Here are 7 crystals that contain phosphorus with their Debye temperature, effective electron mass and birefringence. These values come from PBEsol calculations run in VASP.

```
crystal	structure	elastic Debye temperature (K)	electron mass (mₑ)	birefringence, extraordinary less ordinary index
B6PN5	R3	1614.7	0.41	0.05
B12AsP	R3m	1195.8	0.36	0.02
BP	wurtzite	1067.5	0.34	0.08
BPO4	I-4	688.3	0.58	0.01
NaLi2P	Heusler	533.1	0.31	0.00
Li4Zn4As3P	P-43m	411.9	0.08	0.00
AlIn3P4	P-43m	329.8	0.11	0.00
```

There is a general tendency for the Debye temperature to be higher when the birefringence is higher, but it is a tendency, not a strict rule. Compare BP with B6PN5. Although BP has the higher birefringence, 0.08 against 0.05, its Debye temperature of 1067.5 K is lower than that of B6PN5, 1614.7 K.

Averaged over the 4 crystals that contain boron, the Debye temperature comes to 1141.6 K, compared with 424.9 K for the remaining ones. If you sort by Debye temperature, B6PN5 comes out on top with 1614.7 K and AlIn3P4 at the bottom with 329.8 K.